# Table of minimum direct gap and effective electron mass: crystals that contain yttrium

Here we compare 11 crystals that contain yttrium by their minimum direct gap and effective electron mass. The values are not measured but calculated, with PBEsol in VASP 6.6.1.

```
crystal,minimum direct gap (eV),electron mass (mₑ)
YTaGe2O6 (P4/mmm),0.81,0.241
Y2GaTlO6 (R3),1.72,0.341
YGaBN3 (P3m1),1.75,0.236
YIn3O6 (R3),2.07,0.252
YIn2BiO6 (P-3m1),2.22,0.455
Y2VPO8 (I-4m2),3.03,1.757
YInSi2O7 (C2),3.62,0.461
LaYAl2O6 (P-3m1),3.69,0.397
YHf2TaO8 (I-4),3.94,1.874
YTaO4 (P4/nbm),4.18,2.801
Cs2LiYCl6 (Fm-3m),4.85,1.222
```

No crystal in the table exceeds YTaO4 in effective electron mass, which reaches 2.801 mₑ there, and none falls below YGaBN3, at 0.236 mₑ. On the whole, the effective electron mass is larger where the minimum direct gap is larger, though the tendency is not without exceptions. An exception is LaYAl2O6: its minimum direct gap is larger than that of Y2VPO8 (3.69 eV against 3.03 eV), yet its effective electron mass is smaller (0.397 mₑ against 1.757 mₑ). The mean effective electron mass is 1.639 mₑ for the 3 crystals that contain tantalum and 0.640 mₑ for the rest of the table.